## Calculated formation energy, isotopically pure lattice thermal conductivity at 300 K and volume per atom of crystals that contain arsenic

Here we list 8 crystals that contain arsenic together with their formation energy, isotopically pure lattice thermal conductivity at 300 K and volume per atom. The values are results of r2SCAN calculations that we run in the unnamed plane-wave code. The mean atomic mass needs no calculation, since the formula fixes it.

| crystal | structure | formation energy (eV/atom) | lattice thermal conductivity at 300 K, single isotopes (W/(m K)) | volume per atom (Å³) | mean atomic mass (u) |
|---|---|---|---|---|---|
| B7Sb2As2P3 | R3m | −0.0313 | 172.8 | 14.038 | 40 |
| Ga3AsP2 | P-4m2 | −0.4968 | 39.9 | 21.047 | 58 |
| GaAlAs2 | I-42d | −0.5430 | 39.8 | 22.827 | 62 |
| Al7Sb2As2P3 | R3m | −0.5162 | 28.4 | 23.578 | 48 |
| Ga4SbAs2P | R3m | −0.3704 | 24.6 | 23.561 | 73 |
| Ga7Sb2As2P3 | R3m | −0.3611 | 19.7 | 23.307 | 70 |
| Al2In4As5P | P3m1 | −0.4440 | 18.8 | 26.078 | 77 |
| In4SbAsP2 | I-42m | −0.3162 | 17.1 | 28.612 | 90 |

For isotopically pure lattice thermal conductivity at 300 K, the values run between 17.1 W/(m K) for In4SbAsP2 and 172.8 W/(m K) for B7Sb2As2P3. In most cases, a higher isotopically pure lattice thermal conductivity at 300 K goes together with a lower mean atomic mass. The tendency does not hold for Ga3AsP2 and Al7Sb2As2P3. With 39.9 W/(m K) against 28.4 W/(m K), Ga3AsP2 has the higher isotopically pure lattice thermal conductivity at 300 K, yet its mean atomic mass (58 u) is higher than that of Al7Sb2As2P3 (48 u).